Crystals of space group Pmmm that contain ruthenium and their calculated Fermi velocity and density of states near the Fermi level

In the table below are the Fermi velocity and density of states near the Fermi level of 7 crystals of space group Pmmm that contain ruthenium. These values were not taken from elsewhere but calculated by us with LDA (VWN) in FLEUR MaX-R8.1. Before these calculations, the crystal structures had been relaxed with PBEsol. The mean atomic mass in the table is not a result of the calculations but follows directly from the formula.

```
crystal   mean Fermi velocity (×10⁵ m/s)  DOS within 0.2 eV of the Fermi level (states/eV per atom)  mean atomic mass (u)
TaCoRhRu                           3.854                                                      0.920                   111
TaCoNiRu                           2.760                                                      0.997                   100
NiCuRu2                            3.350                                                      1.160                    81
CoAgPtRu                           2.503                                                      1.624                   116
TaCoIrRu                           3.915                                                      0.875                   133
TaCoAgRu                           2.617                                                      0.736                   112
TaAlCoRu                           2.978                                                      0.749                    92
```

Within this set, the Fermi velocity does not follow the density of states near the Fermi level in any recognisable way. Of all the entries, TaCoIrRu shows the highest Fermi velocity, namely 3.915 ×10⁵ m/s, and CoAgPtRu the lowest, namely 2.503 ×10⁵ m/s.